### A table of band gap, ionisation energy and electron affinity for films with (11-20) faces

What the table holds is the band gap, ionisation energy and electron affinity of 9 films with (11-20) faces, and every value comes from an LDA calculation run in CP2K 2026.2. These calculations start from structures relaxed earlier with another method, namely PBEsol.

```
crystal             crystal structure             film  band gap (eV)  ionisation energy (eV)  electron affinity (eV)
MgO(11-20)                   wurtzite            9.9 Å           2.87                   5.840                    2.97
SiGe3Sn2(11-20)                  P3m1  4.2 Å, H-capped           1.84                   4.857                    3.01
ZnS(11-20)                        R3m            3.8 Å           3.02                   6.199                    3.18
ScZnInO4(11-20)                   R3m            8.5 Å           1.82                   5.725                    3.90
Al4C3(11-20)                     R-3m            8.3 Å           0.94                   4.874                    3.93
GaIn2As3(11-20)                  P3m1            8.4 Å           0.91                   5.014                    4.11
Ga2In2SbAs3(11-20)                R3m           10.6 Å           0.59                   4.881                    4.29
Ga3AlAs4(11-20)                   R3m           10.0 Å           0.70                   5.070                    4.37
ZnCdO2(11-20)                    P3m1           10.1 Å           0.63                   6.115                    5.49
```

On the whole, electron affinity and band gap pull in opposite directions, in the sense that crystals whose electron affinity is larger mostly have a smaller band gap. Take ZnS(11-20) and MgO(11-20), though. The electron affinity of ZnS(11-20) is larger, 3.18 eV to 2.97 eV, but its band gap, at 3.02 eV, is larger than the 2.87 eV of MgO(11-20). Here's one grouping: 3 crystals that contain gallium, with a mean band gap of 0.73 eV, and the others, with a mean of 1.85 eV.